Each row of the table is one of 7 crystals of the WC type. The lattice parameter c, elastic constant C44 and maximum zone-centre phonon frequency without LO shift are given for each. The calculations used SevenNet-l3i5 and were run in SevenNet.

| crystal | c (Å) | C44 (GPa) | max. phonon at Γ, no LO shift (cm⁻¹) |
|---|---|---|---|
| MoN | 2.8545 | 82.0 | 367.22 |
| CoRh | 4.1277 | 67.8 | 314.58 |
| CoCu | 4.2148 | 53.6 | 293.90 |
| CuRh | 4.2494 | 46.5 | 245.82 |
| CoPt | 4.3084 | 59.3 | 238.66 |
| CoAg | 4.5818 | 33.9 | 237.58 |
| AgMo | 4.9576 | 33.0 | 192.50 |

The lattice parameter c and the elastic constant C44 tend to move in opposite directions in this table. A crystal with a larger lattice parameter c will most often have a lower elastic constant C44. A few may break the pattern. Not every pair follows the trend. For CoPt the lattice parameter c is 4.3084 Å and the elastic constant C44 is 59.3 GPa. For CoCu they are 4.2148 Å and 53.6 GPa. So CoPt has the larger lattice parameter c, but its elastic constant C44 is higher. For MoN the elastic constant C44 is 82.0 GPa. No crystal in the table goes above that. For AgMo it is 33.0 GPa, and none goes below.